**Table of volume per atom and formation energy for crystals of space group P6_3/mmc that contain germanium**

For 11 crystals of space group P6_3/mmc that contain germanium I calculated the volume per atom and formation energy with PBE, using VASP 6.6.1. The results are in the table below.

| crystal | volume per atom (Å³) | formation energy (eV/atom) |
|---|---|---|
| RuGe | 18.88 | 0.253 |
| Ti3AlGe2 | 18.07 | -0.284 |
| LaVGe3 | 19.53 | -0.573 |
| Hf10V3Ge | 20.23 | -0.046 |
| Nb2Ni3Ge | 13.57 | -0.336 |
| Hf2Fe3Ge | 14.51 | -0.480 |
| DyMnGe3 | 18.04 | -0.349 |
| Ni2Ge | 11.95 | -0.279 |
| Zr10V3Ge | 20.85 | -0.045 |
| Ti10V3Ge | 16.67 | -0.040 |
| LaCrGe3 | 19.23 | -0.455 |

Formation energy ranges from -0.573 eV/atom for LaVGe3 up to 0.253 eV/atom for RuGe. I looked for a link between formation energy and volume per atom here and did not find a clear one. With almost equal formation energies, -0.284 eV/atom for Ti3AlGe2 and -0.279 eV/atom for Ni2Ge, the two still differ clearly in volume per atom: 18.07 Å³ against 11.95 Å³. Down the group, the formation energy falls each time: Ti10V3Ge -0.040 eV/atom, Zr10V3Ge -0.045 eV/atom, Hf10V3Ge -0.046 eV/atom.